Calculated density of states near the Fermi level and product of resistivity and mean free path for crystals that contain rhodium

For 9 crystals that contain rhodium the calculated density of states near the Fermi level and product of resistivity and mean free path are given below. The calculations used PBEsol and were run in VASP 6.6.1. The mean atomic mass column comes from the formulas, not from the calculations.

```
crystal             mean atomic mass (u)  DOS within 0.2 eV of the Fermi level (states/eV per atom)  resistivity × mean free path (×10⁻¹⁶ Ω m²)
TiAlCoRh (P4mm)                     59.2                                                      0.630                                      14.672
Co2NiRh (P4/mmm)                    69.9                                                      1.376                                       5.311
Co3Rh (Cu3Au type)                  69.9                                                      1.395                                       4.942
Co2Rh (CdI2 type)                   73.6                                                      1.289                                       5.130
Cu2Rh (Immm)                        76.7                                                      1.057                                       7.331
Al3PtRhRu (P4mm)                    80.0                                                      0.226                                      20.061
NbRh3 (Cu3Au type)                 100.4                                                      0.550                                       9.241
RhRu5 (P-6m2)                      101.4                                                      0.878                                       4.954
Rh2WMo (P4/mmm)                    121.4                                                      0.479                                       7.508
```

Of all entries, Al3PtRhRu shows the largest product of resistivity and mean free path (20.061 ×10⁻¹⁶ Ω m²) and Co3Rh the smallest (4.942 ×10⁻¹⁶ Ω m²). There is a tendency for the product of resistivity and mean free path to go down as the density of states near the Fermi level goes up, with some exceptions.

For TiAlCoRh and Rh2WMo the order is different: TiAlCoRh has the higher density of states near the Fermi level (0.630 states/eV per atom versus 0.479 states/eV per atom), while its product of resistivity and mean free path (14.672 ×10⁻¹⁶ Ω m²) is larger than that of Rh2WMo (7.508 ×10⁻¹⁶ Ω m²). Co2NiRh likewise does not follow the pattern when set beside RhRu5. With 1.376 states/eV per atom against 0.878 states/eV per atom, its density of states near the Fermi level is higher, while its product of resistivity and mean free path is larger: 5.311 ×10⁻¹⁶ Ω m² for Co2NiRh and 4.954 ×10⁻¹⁶ Ω m² for RhRu5.